For 10 point defects in crystals that contain iron, we calculated the maximum atomic spin moment and density of states near the Fermi level with PBEsol as implemented in GPAW.

| crystal | crystal structure | defect | max. spin moment of an atom (μB) | DOS within 0.4 eV of the Fermi level (states/eV per atom) |
|---|---|---|---|---|
| Fe | R-3m | 3.12% Co, +4.5% biaxial strain in the (111) plane | 2.36 | 0.901 |
| FeCoNi | P3m1 | 25% Zn | 2.32 | 1.177 |
| Fe7Co | Im-3m | Co vacancy, cell of 31 atoms | 2.36 | 0.906 |
| Fe3CoB4 | Amm2 | B vacancy (site 1 of 3), cell of 23 atoms | 1.90 | 0.725 |
| Fe2B | I4/mcm | Fe-on-B antisite, cell of 24 atoms | 1.66 | 0.993 |
| FeCo6Pt | P4/mmm | Pt vacancy, cell of 31 atoms | 2.58 | 1.204 |
| Fe3NiB2 | Cmcm | Zn-doped, cell of 24 atoms | 1.83 | 0.830 |
| FeHO2 | Pnma | 6.25% N | 1.05 | 0.480 |
| Fe2AsCl | – | 25% Te, sheet | 2.23 | 0.610 |
| FeCoB2 | P2_1/m | 25% Mn | 1.44 | 0.684 |

Of all crystals listed, the Pt vacancy in FeCo6Pt has the largest maximum atomic spin moment (2.58 μB), while FeHO2 with 6.25% N has the smallest maximum atomic spin moment (1.05 μB). There is a tendency for the density of states near the Fermi level to be higher where the maximum atomic spin moment is larger.

A departure from this pattern appears for Fe2AsCl with 25% Te and the Fe-on-B antisite in Fe2B. The maximum atomic spin moment is larger for Fe2AsCl with 25% Te (2.23 μB) than for the Fe-on-B antisite in Fe2B (1.66 μB), yet the density of states near the Fermi level is lower for Fe2AsCl with 25% Te (0.610 states/eV per atom) than for the Fe-on-B antisite in Fe2B (0.993 states/eV per atom). Separating the 4 crystals that contain boron from the rest gives mean maximum atomic spin moment values of 1.71 μB and 2.15 μB, respectively.